**Density and volume per atom computed for crystals of space group P2/m that contain selenium**

What follows is a table of density and volume per atom for 8 crystals of space group P2/m that contain selenium, computed with LDA in VASP. I should add that the mean atomic mass was not calculated in the runs. You get it from the formula alone.

| crystal | density (g/cm³) | mean atomic mass (u) | volume per atom (Å³) |
|---|---|---|---|
| ZrHfSe4 | 6.935 | 98 | 23.4 |
| Bi4Se3S3 | 7.448 | 117 | 26.1 |
| HfNbV2Se8 | 6.963 | 84 | 20.0 |
| TiSnSe4 | 5.900 | 80 | 22.6 |
| HfSnSe4 | 6.985 | 102 | 24.3 |
| ZrSnSe4 | 5.971 | 88 | 24.4 |
| PtSnSe4 | 8.013 | 105 | 21.7 |
| LiGaSeS | 4.585 | 47 | 17.0 |

The density and the mean atomic mass mostly move together in this table, with a higher density usually meaning a higher mean atomic mass. Compare HfNbV2Se8 with ZrHfSe4: the density is 6.963 g/cm³ for HfNbV2Se8 and 6.935 g/cm³ for ZrHfSe4, so HfNbV2Se8 has the higher density. Even so, its mean atomic mass of 84 u is lower than the 98 u of ZrHfSe4. To get the density, divide the mean atomic mass by the volume per atom. Taking mass in u and volume in Å³, the quotient times 1.6605 gives g/cm³. Take TiSnSe4 5.900 g/cm³, ZrSnSe4 5.971 g/cm³, HfSnSe4 6.985 g/cm³. Only one element is replaced each time, by the next one down the same group, and the density goes up at each step.